The table below gives the minimum direct gap, ionisation energy and electron affinity for 8 films that contain germanium, all of them calculated with vdW-DF2 in SIESTA 5.4.2. For the geometries, I used structures relaxed beforehand with a different method, PBE.

| crystal | crystal structure | film | minimum direct gap (eV) | ionisation energy (eV) | electron affinity (eV) |
|---|---|---|---|---|---|
| SiGeO4(110) | C222_1 | 15.2 Å | 3.87 | 8.48 | 4.66 |
| SiGe(001) | Pmma | 5.6 Å, H-capped | 2.06 | 5.59 | 3.54 |
| SiGe2(100) | I-4m2 | 4.0 Å, H-capped | 1.97 | 5.27 | 3.30 |
| GeSnS2(010) | Cm | 7.9 Å | 1.25 | 4.90 | 3.86 |
| GeSnO4(010) | Cmmm | 6.6 Å | 1.07 | 7.86 | 6.78 |
| TiGeO4(010) | Cmmm | 16.3 Å | 0.94 | 7.88 | 6.95 |
| ZnGeN2(11-20) | R3m | 6.4 Å | 0.72 | 5.93 | 5.23 |
| ZnGeSeC(11-20) | R3m | 7.1 Å | 0.71 | 5.08 | 4.53 |

At 6.95 eV, the electron affinity of TiGeO4(010) is the largest in the table. The smallest electron affinity, 3.30 eV, belongs to SiGe2(100). I observe a general tendency for the electron affinity to be larger in crystals whose ionisation energy is higher, with some exceptions. This does not hold for SiGeO4(110) and GeSnO4(010). Although SiGeO4(110) has the higher ionisation energy (8.48 eV against 7.86 eV), its electron affinity (4.66 eV) is smaller than that of GeSnO4(010) (6.78 eV). I also find the opposite behaviour for SiGe(001) and ZnGeSeC(11-20), where the higher ionisation energy belongs to SiGe(001) (5.59 eV, compared with 5.08 eV for ZnGeSeC(11-20)) but the electron affinity of SiGe(001), 3.54 eV, is smaller than the 4.53 eV obtained for ZnGeSeC(11-20). Of the crystals in the table, 3 contain oxygen. Their electron affinity averages 6.13 eV, against 4.09 eV for all others.